### Computed mean nearest-neighbour distance and band gap of crystals that contain phosphorus

The table below lists mean nearest-neighbour distance and band gap for 9 crystals that contain phosphorus, all calculated with RPBE in VASP 6.6.1.

```
crystal     structure  mean nearest-neighbour distance (Å)  band gap (eV)
Al5InP6          P31m                                2.410          1.962
GaInAsP          P3m1                                2.536          0.000
Zn2CdSb2P4      P-42m                                2.628          0.000
LaFe2P2        I4/mmm                                2.407          0.000
Ti2PN            R-3m                                2.250          0.000
Hf2PN            R-3m                                2.394          0.000
In2AsP          P-4m2                                2.643          0.000
GaInSbP          P3m1                                2.624          0.000
GaInBiP          P3m1                                2.662          0.000
```

Sorting the table by band gap does not bring the mean nearest-neighbour distance into any clear order. The mean nearest-neighbour distance runs from 2.250 Å for Ti2PN up to 2.662 Å for GaInBiP.